Worked example on crystals of three elements: effective electron mass and mean nearest-neighbour distance

Using SIESTA 5.4.2 with LDA, the effective electron mass and mean nearest-neighbour distance were calculated for each of 17 crystals of three elements, and the table records the results.

| crystal | structure | electron mass (mₑ) | mean nearest-neighbour distance (Å) |
|---|---|---|---|
| Cd4SeS3 | Pm | 0.10 | 2.50 |
| Zn4SeS3 | Pm | 0.16 | 2.31 |
| CdHg3I8 | Pmm2 | 0.18 | 2.80 |
| Mg5Te4S | R3m | 0.23 | 2.66 |
| Mg2Zn3O5 | Imm2 | 0.25 | 1.95 |
| ZnBeS2 | P-6m2 | 0.27 | 2.18 |
| Mg3PH3 | Pm-3m | 0.27 | 2.38 |
| Cd2HgF6 | Immm | 0.34 | 2.30 |
| Cd2HgF6 | C2/m | 0.34 | 2.30 |
| ZnSO4 | F-43m | 0.50 | 1.54 |
| Li5SbO5 | C2/m | 0.56 | 1.96 |
| NaNbN2 | R-3m | 0.57 | 2.18 |
| HfTi3O8 | C222 | 0.60 | 1.92 |
| Li8SnO6 | R-3 | 0.64 | 1.91 |
| ScAl5N6 | P3m1 | 0.93 | 1.90 |
| ScTaO4 | P2_1 | 1.75 | 2.00 |
| SrMoO4 | I4_1/a | 2.38 | 1.90 |

At one end of the range stood CdHg3I8, with a mean nearest-neighbour distance of 2.80 Å, the largest mean nearest-neighbour distance in the table. At the other end stood ZnSO4, with 1.54 Å. When the crystals were compared by mean nearest-neighbour distance and by effective electron mass, a larger mean nearest-neighbour distance was mostly matched by a smaller effective electron mass.

For ScTaO4 compared with ZnSO4, the tendency was reversed. The mean nearest-neighbour distance was 2.00 Å against 1.54 Å, while the effective electron mass was 1.75 mₑ against 0.50 mₑ, so ScTaO4 had the larger mean nearest-neighbour distance and still the larger effective electron mass. Likewise, Cd2HgF6 (Immm) did not follow the pattern. Its mean nearest-neighbour distance was 2.30 Å, larger than the 1.95 Å of Mg2Zn3O5, while its effective electron mass was 0.34 mₑ and thus larger than the 0.25 mₑ found for Mg2Zn3O5.